# Computed volume per atom and longitudinal speed of sound of crystals with the rock-salt structure

Below are 18 crystals with the rock-salt structure with their volume per atom and longitudinal speed of sound. The values were calculated with rev-vdW-DF2, using VASP.

| crystal | volume per atom (Å³) | longitudinal speed of sound (km/s) |
|---|---|---|
| CO | 7.79 | 10.6 |
| MgO | 9.41 | 9.6 |
| TiN | 9.46 | 10.0 |
| ZnO | 9.99 | 6.2 |
| ScN | 11.34 | 9.9 |
| HfN | 11.51 | 6.0 |
| InN | 12.83 | 6.0 |
| CdO | 13.34 | 5.0 |
| MgS | 17.56 | 7.5 |
| GeS | 19.80 | 5.5 |
| CuTe | 20.42 | 3.7 |
| GeSe | 22.41 | 4.6 |
| CdSe | 23.18 | 3.9 |
| SnS | 24.53 | 4.4 |
| PbS | 26.52 | 3.6 |
| SnSe | 27.35 | 3.9 |
| PbSe | 29.35 | 3.3 |
| PbTe | 34.57 | 3.1 |

The longitudinal speed of sound ranges from 3.1 km/s for PbTe to 10.6 km/s for CO. Crystals with a larger volume per atom mostly have a lower longitudinal speed of sound, though not without exceptions. Not every pair follows the tendency. SnS has a larger volume per atom than CuTe (24.53 Å³ against 20.42 Å³), yet its longitudinal speed of sound of 4.4 km/s is higher than the 3.7 km/s of CuTe. Close in volume per atom (11.34 Å³ for ScN, 11.51 Å³ for HfN), the two differ clearly in longitudinal speed of sound: 9.9 km/s and 6.0 km/s. Averaged over the 3 crystals that contain lead, the longitudinal speed of sound is 3.3 km/s, against 6.5 km/s for the rest. Down one group, with the rest of the formula fixed, the longitudinal speed of sound falls at each step: GeSe 4.6 km/s, SnSe 3.9 km/s, PbSe 3.3 km/s.